Table of surface energy and mean nearest-neighbour distance for films that contain indium

Calculated surface energy and mean nearest-neighbour distance for 8 films that contain indium. Method: PET-OMat-S. Code: UPET.

```
crystal        crystal structure    film  surface energy (J/m²)  mean nearest-neighbour distance (Å)
In2SeS2(100)                  C2  14.8 Å                  0.229                                2.572
InP(10-10)              wurtzite   7.3 Å                  0.500                                2.526
Al2InSb3(100)               Imm2   8.9 Å                  0.461                                2.717
YScInN3(010)                Imm2   9.4 Å                  0.844                                2.276
Al4InSb5(100)               Imm2   4.5 Å                  0.417                                2.665
InBPN(11-20)                 R3m  10.2 Å                  0.902                                1.778
GaIn2P3(100)               I-4m2   8.1 Å                  0.602                                2.469
InAs(10-10)             wurtzite   7.4 Å                  0.389                                2.635
```

For mean nearest-neighbour distance, Al2InSb3(100) is at the top with 2.717 Å and InBPN(11-20) at the bottom with 1.778 Å. Mean nearest-neighbour distance and surface energy tend to move in opposite directions here. There are exceptions. Not all pairs follow. For Al2InSb3(100), mean nearest-neighbour distance is 2.717 Å and surface energy is 0.461 J/m². For In2SeS2(100), mean nearest-neighbour distance is 2.572 Å and surface energy is 0.229 J/m². So the larger mean nearest-neighbour distance comes with the higher surface energy here.